The table lists 8 point defects in crystals that contain oxygen with their maximum atomic spin moment and gap between filled and empty levels. We calculated these values with SCAN, using VASP 6.6.1. The crystal structures were relaxed beforehand with r2SCAN.

| crystal | crystal structure | defect | max. spin moment of an atom (μB) | gap between filled and empty levels (eV) |
|---|---|---|---|---|
| LiBO2 | P2_1/c | Cl-doped, cell of 32 atoms | 0.277 | 2.04 |
| SnSiO4 | C222_1 | Bi-doped, cell of 24 atoms | 0.282 | 0.78 |
| ScTaO4 | P2/c | Mo-doped, cell of 24 atoms | 0.810 | 0.59 |
| Sc2Si2O7 | C2/m | Sc vacancy, cell of 32 atoms | 0.582 | 0.42 |
| LaVO4 | I4_1/amd | 25% W | 0.299 | 0.00 |
| Sc2TaNbO8 | P2 | Cd-doped, cell of 24 atoms | 0.144 | 0.00 |
| ZrGeO4 | I4_1/a | Sc-doped, cell of 24 atoms | 0.084 | 0.00 |
| Li2ZrTeO6 | R3 | Zr vacancy, cell of 39 atoms | 0.649 | 0.00 |

The gap between filled and empty levels and the maximum atomic spin moment show no clear relation in this table.